We used SIESTA with vdW-DF-cx to calculate the densities of states near the Fermi level of 6 crystals of two elements, and the table summarizes what came out. Each structure was first relaxed with rev-vdW-DF2, and these calculations started from the result. The mean atomic mass is not a result of the calculations but follows directly from the formula.

```
crystal	structure	DOS within 0.2 eV of the Fermi level (states/eV per atom)	mean atomic mass (u)
VS2	R3m	0.8	38
NbS2	R3m	0.7	52
CrSe2	CdI2 type	0.6	70
TaS2	R3m	0.6	82
PdTe2	CdI2 type	0.5	121
PdTe2	P6_3/mmc	0.5	121
```

The density of states near the Fermi level and the mean atomic mass broadly move in opposite directions: a higher density of states near the Fermi level usually comes with a lower mean atomic mass.